The table below lists the ionisation energy, band gap and electron affinity of 12 films that contain silicon, all calculated with LDA in GPAW. The atomic positions and cell shapes come from an earlier relaxation with r2SCAN.

```
crystal	crystal structure	film	ionisation energy (eV)	band gap (eV)	electron affinity (eV)
K2SiF6(110)	Fm-3m	5.7 Å	8.33	6.6	1.69
SiC(10-10)	wurtzite	10.7 Å, H-capped	5.08	2.6	2.46
Mg2Si(111)	antifluorite	7.3 Å	3.61	0.7	2.93
ZrSiC2(11-20)	R3m	9.9 Å	3.88	0.7	3.17
SiGe(110)	zinc blende	15.9 Å, H-capped	4.40	0.9	3.53
Si4GeSn(11-20)	P3m1	8.1 Å, H-capped	4.77	1.1	3.66
Si5Sn(11-20)	P3m1	7.9 Å, H-capped	4.80	1.1	3.71
SiGe5(010)	Imm2	18.2 Å, H-capped	4.25	0.5	3.72
Si3Ge(010)	Pmc2_1	13.4 Å, H-capped	4.49	0.6	3.90
Si3N4(0001)	P6_3/m	7.3 Å	6.00	1.9	4.10
TiSi3C4(11-20)	P3m1	7.8 Å	4.91	0.8	4.16
SiO2(001)	rutile	12.1 Å	6.92	2.6	4.32
```

The band gap is largest for K2SiF6(110), at 6.6 eV, and smallest for SiGe5(010), at 0.5 eV. On the whole, the band gap is larger where the ionisation energy is higher, although this is a tendency and not a strict rule. SiGe5(010) and Mg2Si(111) go against this. Although SiGe5(010) has the higher ionisation energy of the two (4.25 eV and 3.61 eV), its band gap of 0.5 eV is smaller than the 0.7 eV of Mg2Si(111).